Worked example: work function and density of states near the Fermi level of films that contain tantalum

The following table contains calculated values of work function and density of states near the Fermi level for 10 films that contain tantalum. The calculations were carried out in CP2K with rev-vdW-DF2. The structures were not relaxed in these calculations. They had already been relaxed with PBEsol.

| crystal | crystal structure | film | work function (eV) | DOS within 0.2 eV of the Fermi level (states/eV per atom) |
|---|---|---|---|---|
| TaB2(11-20) | P6/mmm | 6.2 Å | 5.15 | 0.2 |
| Ta3CN2(010) | Amm2 | 13.7 Å | 4.70 | 0.4 |
| Hf3Ta2NbSi4(100) | – | 14 Å, Nb at the surface | 4.54 | 0.7 |
| Hf2TaSi2(100) | – | 14 Å, Hf at the surface | 4.20 | 0.7 |
| Ta7Nb2W5(100) | – | 11 Å, Nb at the surface | 4.05 | 1.2 |
| ScTaB2(110) | Pmn2_1 | 8.4 Å | 3.98 | 0.5 |
| TaNbN(11-20) | P3m1 | 7.7 Å | 3.93 | 0.6 |
| Ta2C(10-10) | – | 11 Å, Ta at the surface | 3.91 | 0.7 |
| HfTaCN(11-20) | R3m | 9.5 Å | 3.80 | 0.3 |
| Ta7Al2W5(100) | – | 11 Å, Al at the surface | 3.77 | 0.7 |

If the work function and the density of states near the Fermi level of the crystals are compared, no clear pattern is found.